Gap between filled and empty levels, outward shift of the neighbours and maximum shift of a host atom for a set of point defects in crystals that contain sulfur

Calculations with PBEsol in VASP 6.6.1 were carried out for 11 point defects in crystals that contain sulfur, and the resulting gap between filled and empty levels, outward shift of the neighbours and maximum shift of a host atom are collected in the table.

| crystal | crystal structure | defect | gap between filled and empty levels (eV) | mean outward shift of neighbours (Å) | max. shift of a host atom (Å) |
|---|---|---|---|---|---|
| W2SeS3 | – | Se-on-S antisite (site 3 of 3), sheet, cell of 36 atoms | 1.829 | 0.0 | 0.04 |
| Zn3Se2S | P3m1 | S-on-Se antisite (site 1 of 2), cell of 24 atoms | 1.348 | -0.1 | 0.11 |
| Mg2SeS | Cm | Se-on-S antisite (site 1 of 3), cell of 36 atoms | 2.776 | 0.1 | 0.11 |
| CdPb3Se3S | R3m | Pb-on-Cd antisite, cell of 32 atoms | 0.064 | 0.1 | 0.13 |
| CsLuS2 | P6_3/mmc | Lu vacancy, cell of 31 atoms | 0.000 | 0.2 | 0.17 |
| SnPb4Te3S2 | R-3m | S-on-Te antisite (site 1 of 2), cell of 30 atoms | 0.282 | -0.2 | 0.19 |
| SnBiSbS4 | – | Sn vacancy, sheet, cell of 27 atoms | 0.000 | 0.0 | 0.25 |
| Zn2CdHgS4 | P3m1 | Hg vacancy, cell of 31 atoms | 0.000 | -0.2 | 0.25 |
| Cd2SeS | P-4m2 | Cd vacancy (next to 4 Se), cell of 23 atoms | 0.000 | -0.3 | 0.27 |
| Hg2TeS | P6_3mc | Hg vacancy (next to 1 S and 3 Te), cell of 31 atoms | 0.000 | -0.3 | 0.38 |
| Sc2CS | R3m | Sc vacancy (13-fold site), cell of 27 atoms | 0.049 | 0.5 | 0.49 |

Where a crystal has a larger gap between filled and empty levels than another, its maximum shift of a host atom is in most cases smaller. Exceptions exist, such as the Sc vacancy in Sc2CS compared with the Lu vacancy in CsLuS2. The gap between filled and empty levels of the Sc vacancy in Sc2CS (0.049 eV) is larger than that of the Lu vacancy in CsLuS2 (0.000 eV), but its maximum shift of a host atom (0.49 Å) is larger than 0.17 Å. The 5 crystals that contain selenium have a mean gap between filled and empty levels of 1.203 eV. For the remaining crystals it is 0.055 eV.